For 11 crystals of four elements, the longitudinal speed of sound and Debye temperature given below were calculated with PET-OMAD-S using UPET. Mean atomic masses derive from the formulas, not from the calculations.

```json
[
  {"crystal": "Ag6SbPS6", "structure": "R3", "longitudinal speed of sound (km/s)": 2.591, "mean atomic mass (u)": 70.88, "elastic Debye temperature (K)": 120.79},
  {"crystal": "Hf3TiCN3", "structure": "P4mm", "longitudinal speed of sound (km/s)": 6.281, "mean atomic mass (u)": 79.67, "elastic Debye temperature (K)": 549.88},
  {"crystal": "HfTi2MoSi8", "structure": "Pm", "longitudinal speed of sound (km/s)": 6.664, "mean atomic mass (u)": 49.57, "elastic Debye temperature (K)": 523.15},
  {"crystal": "YSc2AlN4", "structure": "P4/mmm", "longitudinal speed of sound (km/s)": 8.896, "mean atomic mass (u)": 32.73, "elastic Debye temperature (K)": 799.64},
  {"crystal": "CuAg3Au2Sn6", "structure": "R-3", "longitudinal speed of sound (km/s)": 3.271, "mean atomic mass (u)": 124.45, "elastic Debye temperature (K)": 176.92},
  {"crystal": "SrAlGeH", "structure": "P3m1", "longitudinal speed of sound (km/s)": 4.908, "mean atomic mass (u)": 47.06, "elastic Debye temperature (K)": 371.40},
  {"crystal": "Mg2AgPdSb2", "structure": "P-4m2", "longitudinal speed of sound (km/s)": 3.972, "mean atomic mass (u)": 84.40, "elastic Debye temperature (K)": 238.79},
  {"crystal": "TaNbV2O10", "structure": "P4", "longitudinal speed of sound (km/s)": 5.567, "mean atomic mass (u)": 38.27, "elastic Debye temperature (K)": 439.56},
  {"crystal": "ZrTiCN", "structure": "P4/mmm", "longitudinal speed of sound (km/s)": 8.465, "mean atomic mass (u)": 41.28, "elastic Debye temperature (K)": 749.66},
  {"crystal": "Mg4Ag4SbAs3", "structure": "P-43m", "longitudinal speed of sound (km/s)": 3.663, "mean atomic mass (u)": 72.94, "elastic Debye temperature (K)": 137.52},
  {"crystal": "Mg3Zn3TeS5", "structure": "P3m1", "longitudinal speed of sound (km/s)": 4.989, "mean atomic mass (u)": 46.41, "elastic Debye temperature (K)": 289.95}
]
```

The highest longitudinal speed of sound, 8.896 km/s, belongs to YSc2AlN4, the lowest, 2.591 km/s, to Ag6SbPS6. Crystals with a higher Debye temperature generally have a higher longitudinal speed of sound. Although the Debye temperature of Hf3TiCN3 is higher than that of HfTi2MoSi8 (549.88 K against 523.15 K), its longitudinal speed of sound is lower (6.281 km/s against 6.664 km/s). The longitudinal speed of sound averages 7.881 km/s among the 3 crystals that contain nitrogen and 4.453 km/s among the rest.